Band gap and ionisation energy of single layers

The table below lists the band gap and ionisation energy of 6 single layers, all calculated with PBE+D3 in ABINIT 10.8.3. Structural relaxation was done beforehand, with PBE+D3(BJ).

\begin{tabular}{lrr}
\hline
crystal & band gap (eV) & ionisation energy (eV) \\
\hline
ZnCl2 & 4.32 & 7.741 \\
GaS & 2.56 & 6.309 \\
BiSbI6 & 2.30 & 6.199 \\
InSe & 1.67 & 5.995 \\
GaSe & 2.05 & 5.829 \\
GaInTe2 & 1.51 & 5.410 \\
\hline
\end{tabular}

Where the ionisation energy is higher, the band gap is mostly larger too. Not every pair fits. With an ionisation energy of 5.995 eV, InSe is ahead of GaSe at 5.829 eV, but its band gap of 1.67 eV is smaller than the 2.05 eV of GaSe. Looking at band gap alone, ZnCl2 leads with 4.32 eV, and GaInTe2 trails with 1.51 eV.